## Mean nearest-neighbour distance, density and formation energy in crystals of space group P6_3mc

Below are mean nearest-neighbour distance, density and formation energy for 11 crystals of space group P6_3mc. The values come from SevenNet-0 calculations run in SevenNet. The mean atomic mass is not a calculated result. It follows from the formula.

| crystal | mean nearest-neighbour distance (Å) | density (g/cm³) | mean atomic mass (u) | formation energy (eV/atom) |
|---|---|---|---|---|
| SiGeO4 | 1.63 | 2.38 | 27.5 | -2.187 |
| SiC | 1.89 | 3.17 | 20.0 | -0.279 |
| TiSi2C3 | 1.92 | 3.44 | 23.3 | -0.264 |
| HfSi2C3 | 1.92 | 6.18 | 45.1 | -0.190 |
| GeC | 1.99 | 5.77 | 42.3 | 0.408 |
| SnC | 2.20 | 6.61 | 65.4 | 0.740 |
| Sc2SeSO | 2.40 | 3.96 | 43.4 | -2.318 |
| SnPb2C | 2.56 | 8.46 | 136.3 | 0.857 |
| Cd2SeS | 2.60 | 4.96 | 84.0 | -0.629 |
| LuAuGe | 2.75 | 12.07 | 148.2 | -0.789 |
| YAuGe | 2.78 | 9.29 | 119.5 | -0.858 |

12.07 g/cm³ for LuAuGe is the highest density listed. The lowest is 2.38 g/cm³, for SiGeO4. The table shows a tendency: a higher density goes mostly with a higher mean atomic mass. Against the trend, HfSi2C3 has a higher density than Cd2SeS, 6.18 g/cm³ against 4.96 g/cm³, and a mean atomic mass that is lower, 45.1 u against 84.0 u. Volume per atom decides it. For Cd2SeS it is 28.093 Å³, for HfSi2C3 only 12.115 Å³. Because density is mean atomic mass over volume per atom, Cd2SeS ends up less dense than HfSi2C3 in spite of its heavier atoms. Only one element changes in the series SiC 3.17 g/cm³, GeC 5.77 g/cm³, SnC 6.61 g/cm³. The density rises at every step down the group.